**Computed formation energy, volume per atom and minimum direct gap of crystals of space group P2/m**

For 13 crystals of space group P2/m, WC calculations in SIESTA yield the formation energy, volume per atom and minimum direct gap shown in the table.

| crystal | formation energy (eV/atom) | volume per atom (Å³) | minimum direct gap (eV) |
|---|---|---|---|
| RbKBi2F8 | -2.772 | 17.37 | 4.514 |
| CsRbBi2F8 | -2.761 | 18.50 | 4.452 |
| RbNaBi2F8 | -2.731 | 16.50 | 4.347 |
| Li7AgO4 | -1.427 | 12.69 | 2.421 |
| ScCdS2Cl | -1.242 | 22.21 | 1.084 |
| ScAlGaInN4 | -0.958 | 10.55 | 0.957 |
| AlCdS2Cl | -0.820 | 22.33 | 1.601 |
| FeRuS4 | -0.805 | 14.27 | 0.971 |
| ScGaInBN4 | -0.689 | 12.88 | 1.579 |
| InCdS2Cl | -0.635 | 23.51 | 0.838 |
| LiCu7O4 | -0.589 | 12.42 | 0.861 |
| FeRuSe4 | -0.377 | 17.48 | 0.669 |
| Cu7AuO4 | -0.343 | 13.01 | 0.327 |

In general, where the minimum direct gap is larger, the formation energy is lower. One exception is ScGaInBN4 compared with ScAlGaInN4. Its minimum direct gap is larger (1.579 eV against 0.957 eV), while its formation energy is higher (-0.689 eV/atom against -0.958 eV/atom).